# Table: distance to the site's neighbours and density of states near the Fermi level of point defects in crystals that contain selenium

This table covers 6 point defects in crystals that contain selenium. It shows distance to the site's neighbours and density of states near the Fermi level. These were computed with r2SCAN, using VASP.

\begin{tabular}{lrrrr}
\hline
crystal & crystal structure & defect & mean distance to neighbours (Å) & DOS within 0.4 eV of the Fermi level (states/eV per atom) \\
\hline
Hf2TeSe2S & – & 8.33\% Nb, sheet & 2.657 & 0.25 \\
Cd4Se3S & Pm-3m & 6.25\% In & 2.777 & 0.06 \\
TaSn3Se8 & – & Nb-doped, sheet, cell of 24 atoms & 2.628 & 0.28 \\
Zn2GaCuSe4 & R3m & 25\% Al, +1\% biaxial strain in the (0001) plane & 2.466 & 0.30 \\
NbSe2 & – & 12.5\% P, sheet & 2.411 & 0.49 \\
GeSnSe4 & – & 16.7\% Sb, sheet & 2.698 & 0.17 \\
\hline
\end{tabular}

The distance to the site's neighbours ranges from 2.411 Å for NbSe2 with 12.5% P to 2.777 Å for Cd4Se3S with 6.25% In. Rank the crystals by distance to the site's neighbours. Then rank them by density of states near the Fermi level. The second ranking is the first one turned around.